Here you will find calculated values of the Poisson's ratio and lattice parameter a for 19 crystals of space group R3m that contain selenium. The calculations were done with SevenNet-0+D3(BJ) in SevenNet.

| crystal | Poisson's ratio | a (Å) |
|---|---|---|
| BiSbTe2Se | 0.366 | 4.241 |
| In2Sb2Te5Se | 0.416 | 4.206 |
| BiSbTeSe2 | 0.350 | 4.181 |
| InSb3Te4Se2 | 0.404 | 4.168 |
| BiSb3Te3Se3 | 0.372 | 4.167 |
| Bi3SbSe6 | 0.353 | 4.122 |
| AlHgAsSe | 0.357 | 4.110 |
| Sb2As2Te5Se | 0.404 | 4.096 |
| Sc2Sb2Te5Se | 0.356 | 4.070 |
| ScSb3Te3Se3 | 0.375 | 4.048 |
| SbAsTeSe2 | 0.387 | 4.012 |
| ZnAlAsSe | 0.331 | 4.001 |
| Zn2Cd2SeS3 | 0.375 | 3.986 |
| ScSbTeSe2 | 0.317 | 3.982 |
| GaInSe2 | 0.303 | 3.898 |
| GaInSeS | 0.319 | 3.816 |
| Ga4TeSeS2 | 0.267 | 3.741 |
| Al4TeSeS2 | 0.287 | 3.694 |
| MoTeSe | 0.344 | 3.396 |

Crystals with a larger lattice parameter a mostly have a higher Poisson's ratio as well, though not in every case. Compare BiSbTeSe2 with SbAsTeSe2. Although BiSbTeSe2 has the larger lattice parameter a (4.181 Å, against 4.012 Å for SbAsTeSe2), its Poisson's ratio of 0.350 is lower than the 0.387 of SbAsTeSe2. The Poisson's ratio ranges from 0.267 for Ga4TeSeS2 to 0.416 for In2Sb2Te5Se. If the table is split into the 3 crystals that contain gallium and the rest, the mean Poisson's ratio is 0.296 for the first group and 0.362 for the second.